## Table of outward shift of the neighbours, defect formation energy and maximum shift of a host atom, nitrogen vacancies

For 12 nitrogen vacancies, the outward shift of the neighbours, defect formation energy and maximum shift of a host atom were calculated with MACE-MPA-0 in MACE. The values are given below.

```
crystal     crystal structure                                                                             defect  mean outward shift of neighbours (Å)  defect formation energy (eV)  max. shift of a host atom (Å)
Hf4AlN3              P6_3/mmc                                          N vacancy (site 1 of 2), cell of 47 atoms                                   0.0                         3.658                          0.049
Zr4N3                     R3m                                          N vacancy (site 3 of 3), cell of 27 atoms                                   0.0                        −0.497                          0.066
Zr2Hf2TiN5               C2/m                          N vacancy (next to 2 Hf, 1 Ti and 3 Zr), cell of 29 atoms                                   0.0                         3.062                          0.075
Hf2Ti3C2N3                R3m                                          N vacancy (site 3 of 3), cell of 39 atoms                                   0.1                         3.290                          0.080
MgSiN2                 Pna2_1                                          N vacancy (site 2 of 2), cell of 31 atoms                                  −0.1                         4.523                          0.102
Si3Ge3N8                  P-6                                         N vacancy (next to 3 Ge), cell of 27 atoms                                  −0.1                         2.273                          0.129
Ge3N4                   Fd-3m                                                        N vacancy, cell of 27 atoms                                   0.0                         1.943                          0.147
AlBN2                    P3m1  N vacancy (next to 1 B), −1% biaxial strain in the (0001) plane, cell of 35 atoms                                   0.1                         3.903                          0.173
AlGa2N3                    Cm                                          N vacancy (site 6 of 6), cell of 35 atoms                                  −0.1                         4.459                          0.185
ScAlIn2N4                Cmmm                          N vacancy (next to 1 Al, 4 In and 1 Sc), cell of 31 atoms                                   0.0                         1.685                          0.246
Si5GeN8                   I-4                                N vacancy (next to 1 Ge and 2 Si), cell of 27 atoms                                  −0.1                         3.293                          0.284
Ga3In2N5                   C2                                          N vacancy (site 1 of 3), cell of 29 atoms                                  −0.1                         2.555                          0.355
```

No clear relation between the outward shift of the neighbours and the defect formation energy is seen in this table. Defect formation energy: maximum for the N vacancy in MgSiN2 (4.523 eV), minimum for the N vacancy in Zr4N3 (−0.497 eV).